# Bulk modulus and density for a set of crystals of space group Cm

Listed are 16 crystals of space group Cm together with their bulk modulus and density. The numbers come from calculations with PET-OMAD-S, run in UPET.

```json
[
  {"crystal": "AlIn4Sb5", "bulk modulus (GPa)": 41, "density (g/cm³)": 5.4},
  {"crystal": "AlGaIn3Sb5", "bulk modulus (GPa)": 46, "density (g/cm³)": 5.4},
  {"crystal": "Ga3In3Sb5P", "bulk modulus (GPa)": 48, "density (g/cm³)": 5.5},
  {"crystal": "MgPb3Se2S2", "bulk modulus (GPa)": 52, "density (g/cm³)": 7.2},
  {"crystal": "Mg2Zn4Te3S3", "bulk modulus (GPa)": 53, "density (g/cm³)": 4.4},
  {"crystal": "Zn3CdSe4", "bulk modulus (GPa)": 58, "density (g/cm³)": 5.5},
  {"crystal": "AlInS3", "bulk modulus (GPa)": 66, "density (g/cm³)": 3.8},
  {"crystal": "Ge7Sn3C2", "bulk modulus (GPa)": 73, "density (g/cm³)": 5.8},
  {"crystal": "Al4GaInP6", "bulk modulus (GPa)": 79, "density (g/cm³)": 3.1},
  {"crystal": "Al2Ga3BP6", "bulk modulus (GPa)": 89, "density (g/cm³)": 3.4},
  {"crystal": "Al2CuAg", "bulk modulus (GPa)": 104, "density (g/cm³)": 6.4},
  {"crystal": "TiTaNb2Al8", "bulk modulus (GPa)": 124, "density (g/cm³)": 5.5},
  {"crystal": "AlGaIn3N5", "bulk modulus (GPa)": 150, "density (g/cm³)": 6.3},
  {"crystal": "ScAl2In3N6", "bulk modulus (GPa)": 151, "density (g/cm³)": 5.4},
  {"crystal": "AlInB3N5", "bulk modulus (GPa)": 258, "density (g/cm³)": 5.0},
  {"crystal": "VW3CN3", "bulk modulus (GPa)": 293, "density (g/cm³)": 12.5}
]
```

The density spans a range from 3.1 g/cm³ for Al4GaInP6 up to 12.5 g/cm³ for VW3CN3, which mark the lowest and highest values in the set. In this table the bulk modulus and the density show no clear relation to each other. Among these crystals, 4 contain nitrogen. Their mean density is 7.3 g/cm³, while the rest have a mean density of 5.1 g/cm³.